## Films with (110) faces and their minimum direct gap, ionisation energy and electron affinity

Table entries give the minimum direct gap, ionisation energy and electron affinity for 14 films with (110) faces. These values come from r2SCAN calculations carried out in the unnamed code.

\begin{tabular}{lrrrrr}
\hline
crystal & crystal structure & film & minimum direct gap (eV) & ionisation energy (eV) & electron affinity (eV) \\
\hline
C(110) & diamond & 18.9 Å, H-capped & 2.368 & 3.0 & 0.6 \\
Na3Bi(110) & Fm-3m & 10.8 Å & 0.214 & 3.3 & 3.1 \\
SiGe(110) & zinc blende & 11.8 Å, H-capped & 1.214 & 4.6 & 3.4 \\
LiH(110) & rock salt & 14.2 Å & 3.671 & 4.6 & 1.0 \\
Pb2SeS(110) & P4mm & 18.4 Å & 1.343 & 4.6 & 3.3 \\
InSb(110) & zinc blende & 9.3 Å & 1.094 & 4.8 & 3.8 \\
BeSnP2(110) & – & 10 Å, P at the surface & 0.915 & 5.4 & 4.7 \\
TaAgS3(110) & Cmcm & 13.0 Å & 0.329 & 5.5 & 5.3 \\
SnSeS(110) & Imma & 8.1 Å & 1.001 & 6.1 & 5.1 \\
Li2ClF(110) & P4/mmm & 11.8 Å & 7.240 & 7.8 & 0.7 \\
TiO2(110) & C2/m & 3.6 Å & 3.648 & 7.8 & 4.2 \\
ZnMoO4(110) & P2/c & 7.2 Å & 2.945 & 8.2 & 5.4 \\
SiO2(110) & rutile & 14.8 Å & 4.780 & 8.2 & 3.5 \\
GeO2(110) & rutile & 12.5 Å & 2.291 & 8.3 & 6.0 \\
\hline
\end{tabular}

The ionisation energy ranges from 3.0 eV for C(110) to 8.3 eV for GeO2(110). A larger electron affinity usually goes together with a higher ionisation energy in this table. InSb(110) and Li2ClF(110) run against this tendency. InSb(110) has the larger electron affinity (3.8 eV against 0.7 eV), yet its ionisation energy is lower (4.8 eV against 7.8 eV). The tendency is broken once more by TaAgS3(110) in comparison with SiO2(110). Of the two, TaAgS3(110) shows the larger electron affinity, 5.3 eV as opposed to 3.5 eV. Its ionisation energy of 5.5 eV is lower than that of SiO2(110), which is 8.2 eV. Among the 4 entries that contain oxygen, the mean ionisation energy is 8.1 eV. Among the other entries, it is 5.0 eV.